## Minimum direct gap, density and volume per atom across crystals that contain copper

The table below lists 9 crystals that contain copper with their minimum direct gap, density and volume per atom, all calculated with LDA in CP2K 2026.2.

```
crystal    structure  minimum direct gap (eV)  density (g/cm³)  volume per atom (Å³)
CuCl        wurtzite                      0.5            4.579                  17.9
GaInCu2O4       C2/m                      0.7            6.454                  12.1
CuScO2      P6_3/mmc                      2.3            4.772                  12.2
AlGaCu2O4       P2/m                      1.5            5.867                  10.2
AlCuO2      P6_3/mmc                      2.5            5.292                   9.6
InCuBr4         P2/m                      0.2            5.480                  25.1
AlCuF4         P-43m                      0.5            3.606                  12.8
CuBS2          I-42d                      1.7            4.256                  13.5
GaInCu2O4       R-3m                      1.1            6.460                  12.1
```

The minimum direct gap and the volume per atom tend to move in opposite directions in this table. An exception to this is CuBS2 compared with GaInCu2O4 (C2/m). Its minimum direct gap is larger (1.7 eV against 0.7 eV), and still its volume per atom (13.5 Å³) is larger than that of GaInCu2O4 (C2/m) (12.1 Å³). The volume per atom ranges from 9.6 Å³ for AlCuO2 up to 25.1 Å³ for InCuBr4. With LDA, volumes are usually slightly underestimated compared with measurements, so densities are slightly too high. Keep in mind that these calculations say nothing about whether each crystal can be made. Some of them exist only on paper.